# Calculated ionisation energy, band gap and electron affinity for films that contain magnesium

We consider 10 films that contain magnesium. Their ionisation energy, band gap and electron affinity were calculated with VASP at the HSE06 level and are listed below. All structures were first relaxed with r2SCAN, and the calculations were then performed on them.

| crystal | crystal structure | film | ionisation energy (eV) | band gap (eV) | electron affinity (eV) |
|---|---|---|---|---|---|
| MgCdAsCl(11-20) | P3m1 | 6.6 Å | 5.5 | 1.45 | 4.047 |
| CaMg2Sb2(10-11) | P-3m1 | 14.2 Å | 5.3 | 1.54 | 3.736 |
| KMgNiIO6(11-20) | P312 | 10.4 Å | 7.1 | 1.91 | 5.217 |
| MgTe(10-10) | NiAs type | 14.5 Å | 6.1 | 1.93 | 4.189 |
| MgHg2Te2S(11-20) | P3m1 | 4.5 Å | 6.0 | 2.50 | 3.501 |
| MgZn2Se3(11-20) | P3m1 | 4.1 Å | 6.5 | 3.51 | 3.036 |
| MgZn2CdS4(010) | Cm | 9.8 Å | 6.8 | 3.56 | 3.292 |
| MgZnO2(11-20) | R3m | 4.9 Å | 6.5 | 3.61 | 2.923 |
| Mg5ZnO6(010) | Cmmm | 19.0 Å | 5.5 | 3.96 | 1.514 |
| MgH2(001) | rutile | 18.0 Å | 6.1 | 4.49 | 1.650 |

As the band gap increases, the electron affinity mostly decreases. Compare KMgNiIO6(11-20) with MgCdAsCl(11-20). The band gap is larger for KMgNiIO6(11-20) (1.91 eV, against 1.45 eV), while the electron affinity of KMgNiIO6(11-20) is larger (5.217 eV, against 4.047 eV). KMgNiIO6(11-20) shows the largest electron affinity in the table (5.217 eV), while the smallest belongs to Mg5ZnO6(010) (1.514 eV).